Crystals of two elements compared by density of states near the Fermi level, Young's modulus and maximum zone-centre phonon frequency without LO shift

We calculate the density of states near the Fermi level, Young's modulus and maximum zone-centre phonon frequency without LO shift of 6 crystals of two elements. We use LAK and run the calculations in VASP 6.6.1. The table below shows the results.

<table>
<tr><th>crystal</th><th>DOS within 0.2 eV of the Fermi level (states/eV per atom)</th><th>Young's modulus (GPa)</th><th>max. phonon at Γ, no LO shift (cm⁻¹)</th></tr>
<tr><td>Mg3Pd (Cu3Au type)</td><td>0.30</td><td>74</td><td>319.09</td></tr>
<tr><td>AlNi (CsCl type)</td><td>0.43</td><td>236</td><td>342.81</td></tr>
<tr><td>TaN (rock salt)</td><td>0.41</td><td>284</td><td>378.37</td></tr>
<tr><td>HfN (rock salt)</td><td>0.30</td><td>407</td><td>488.20</td></tr>
<tr><td>TiN (rock salt)</td><td>0.42</td><td>458</td><td>532.09</td></tr>
<tr><td>TaC (rock salt)</td><td>0.30</td><td>555</td><td>530.22</td></tr>
</table>

The Young's modulus ranges from 74 GPa for Mg3Pd to 555 GPa for TaC. The Young's modulus and the maximum zone-centre phonon frequency without LO shift tend to rise together. A higher Young's modulus usually goes with a higher maximum zone-centre phonon frequency without LO shift. An exception is TaC against TiN. Its Young's modulus is higher (555 GPa against 458 GPa), yet its maximum zone-centre phonon frequency without LO shift is lower (530.22 cm⁻¹ against 532.09 cm⁻¹).